**Table of surface energy and work function for films with (111) faces**

This entry covers 8 films with (111) faces. Their surface energy and work function come from PBEsol calculations run in ABINIT.

```
crystal     crystal structure    film  surface energy (J/m²)  work function (eV)
Au(111)                   fcc  14.2 Å                   1.02                5.34
Al(111)                   fcc  21.0 Å                   1.01                4.08
Sc3Al(111)         Cu3Au type  10.1 Å                   1.40                3.79
W(111)                    bcc   5.5 Å                   3.90                4.29
Ta3Cu(111)         Cu3Au type   4.6 Å                   2.54                4.59
Al2Pt(111)       antifluorite   6.8 Å                   1.35                4.12
Rh(111)                   fcc   4.4 Å                   2.43                5.31
LiAu3(111)         Cu3Au type   4.6 Å                   0.91                4.95
```

- The surface energy and the work function vary largely independently of each other across the table.
- Looking at the work function, Sc3Al(111) is at the low end of the table with 3.79 eV and Au(111) at the high end with 5.34 eV.
- With a surface energy of 1.02 J/m², Au(111) is very close to Al(111) at 1.01 J/m². In work function, however, the two are well apart, at 5.34 eV and 4.08 eV.
- Splitting the table helps here: 3 crystals contain aluminium, with a mean work function of 4.00 eV, against 4.90 eV for the others.